**Crystals of space group P312: minimum direct gap, shear modulus and lattice parameter c**

Below are PBE results for 6 crystals of space group P312. The calculations were run in VASP and give the minimum direct gap, shear modulus and lattice parameter c of each crystal.

| crystal | minimum direct gap (eV) | shear modulus (GPa) | c (Å) |
|---|---|---|---|
| BaLiGaF6 | 6.195 | 22.0 | 5.591 |
| NaCaLaCl6 | 4.401 | 10.7 | 6.181 |
| NaCaLaBr6 | 3.657 | 8.8 | 6.584 |
| NaCaLaI6 | 2.840 | 7.1 | 7.171 |
| BaGaAgF6 | 2.709 | 14.8 | 5.345 |
| TaPbAsO6 | 1.486 | 42.8 | 5.434 |

The shear modulus of TaPbAsO6 is the highest in this set, at 42.8 GPa. At the other end, NaCaLaI6 has a shear modulus of 7.1 GPa. In this table, the lattice parameter c mostly falls as the shear modulus rises. A few crystals may depart from this. Compare BaLiGaF6 with BaGaAgF6. The shear modulus is 22.0 GPa for BaLiGaF6 and 14.8 GPa for BaGaAgF6. The lattice parameter c, however, is 5.591 Å for BaLiGaF6 and 5.345 Å for BaGaAgF6, so that of BaLiGaF6 is larger. Of the crystals listed, 3 contain calcium. These have a mean shear modulus of 8.9 GPa, compared with 26.5 GPa for the remainder.